## Computed lattice parameter c, formation energy and band gap for crystals of space group Pnnm

We calculate lattice parameter c, formation energy and band gap for 7 crystals of space group Pnnm with PBEsol, running CP2K 2026.2, and list the results below.

| crystal | c (Å) | formation energy (eV/atom) | band gap (eV) |
|---|---|---|---|
| W2C | 3.003 | −0.10 | 0.000 |
| PtGe2 | 2.964 | −0.38 | 0.000 |
| WSb2 | 3.044 | 0.48 | 0.000 |
| Cs2O | 4.291 | −0.96 | 0.913 |
| CdCl2 | 3.891 | −1.15 | 2.580 |
| ZnCl2 | 3.526 | −1.12 | 3.103 |
| CaCl2 | 4.161 | −2.47 | 5.428 |

The table shows the band gap mostly following the lattice parameter c: larger lattice parameter c, larger band gap. Cs2O and ZnCl2 do not fit the tendency. With the larger lattice parameter c (4.291 Å against 3.526 Å), Cs2O still has the smaller band gap (0.913 eV against 3.103 eV). Among these crystals, Cs2O shows the largest lattice parameter c (4.291 Å), while PtGe2 shows the smallest (2.964 Å). The 3 crystals that contain chlorine have a mean lattice parameter c of 3.859 Å. The others average 3.325 Å.